I ran PBE+D3 calculations in VASP for 13 crystals that contain antimony. The table gives the resulting formation energy, mean nearest-neighbour distance and density for each of them.

```
crystal            formation energy (eV/atom)  mean nearest-neighbour distance (Å)  density (g/cm³)
Ga3SbAs2 (I-4m2)                      -0.2648                               2.5203              5.3
In3SbAs2 (I-4m2)                      -0.1830                               2.7025              5.5
AlIn2SbAs2 (Imm2)                     -0.2199                               2.6168              5.0
SbO2 (rutile)                         -1.2657                               2.1414              6.2
SbO2 (fluorite)                       -1.0599                               2.2844              7.0
SbO2 (I4_1/amd)                       -1.2368                               2.1447              5.4
AlIn2SbP2 (Imm2)                      -0.2245                               2.5404              4.5
Mg3Sb2 (P-3m1)                        -0.3927                               2.8739              4.1
LiSbS2 (R-3m)                         -0.7508                               2.6979              4.0
K3SbS4 (Cmc2_1)                       -1.0021                               2.6626              2.6
Cu6SnSb (Pmm2)                         0.0231                               2.6145              9.2
SbO2 (C2/c)                           -1.4423                               2.0183              6.5
Bi3Sb (Pm)                             0.0048                               3.0331              9.0
```

No crystal in the table has a mean nearest-neighbour distance above that of Bi3Sb (3.0331 Å) or below that of SbO2 (C2/c) (2.0183 Å). A larger mean nearest-neighbour distance tends to come with a higher formation energy here, although the pattern is not strict. Compare Mg3Sb2 with Cu6SnSb: with mean nearest-neighbour distance values of 2.8739 Å and 2.6145 Å, the mean nearest-neighbour distance of Mg3Sb2 is larger. Its formation energy, however, is lower, at -0.3927 eV/atom against 0.0231 eV/atom.